Work function and surface energy of films that contain copper

This table lists 10 films that contain copper with their work function and surface energy. All values were calculated with PBE in GPAW.

```
crystal        crystal structure    film  work function (eV)  surface energy (J/m²)
In2Cu(010)                  C2/m   7.1 Å                 4.1                    0.4
Cu2GeSe3(100)               Imm2   8.1 Å                 5.1                    0.3
CuAg2Sn(100)                Pmmn   7.1 Å                 4.4                    0.7
Al4Cu3(100)                 C2/m   8.8 Å                 4.3                    1.0
NiCu2Pt(010)                C2/m   5.3 Å                 4.8                    1.9
CuPt(11-20)                 R-3m   6.8 Å                 4.6                    1.8
AlNiCu(100)                 I4mm   7.4 Å                 4.4                    1.8
CuPd(110)              CsCl type   6.4 Å                 5.0                    1.4
ZnCuS2(11-20)               P3m1   9.4 Å                 5.8                    0.4
LiIn4Cu(100)                I422  10.1 Å                 3.7                    0.5
```

At the top end of the work function range stands ZnCuS2(11-20) with 5.8 eV. The bottom end is LiIn4Cu(100) with 3.7 eV. Between work function and surface energy there is no evident trend across the listed crystals.